Listed: 7 crystals that contain silicon, with their densities of states near the Fermi level from revTPSS calculations in VASP 6.6.1. Structures: relaxed with r2SCAN before these calculations. The mean atomic mass follows directly from the formula and was not calculated.

```
crystal            DOS within 0.2 eV of the Fermi level (states/eV per atom)  mean atomic mass (u)
NiPt2IrSi4 (Pm)                                                         0.25                  94.2
LaTi3Si4 (Pm)                                                           0.56                  49.4
CoNiSi (P6_3/mmc)                                                       0.72                  48.6
NiPd3Si3Ge (Pm)                                                         0.29                  66.9
Pt2SiGe (Pmc2_1)                                                        0.24                 122.7
HfRuSi (P-62m)                                                          0.43                 102.5
ZrTi2NbSi4 (Pmm2)                                                       0.59                  49.0
```

In most cases, the crystal with the higher density of states near the Fermi level has the lower mean atomic mass. This does not hold for HfRuSi and NiPt2IrSi4. The density of states near the Fermi level of HfRuSi, 0.43 states/eV per atom, exceeds the 0.25 states/eV per atom of NiPt2IrSi4, but the mean atomic mass of HfRuSi is higher: 102.5 u against 94.2 u. Density of states near the Fermi level: maximum 0.72 states/eV per atom (CoNiSi), minimum 0.24 states/eV per atom (Pt2SiGe).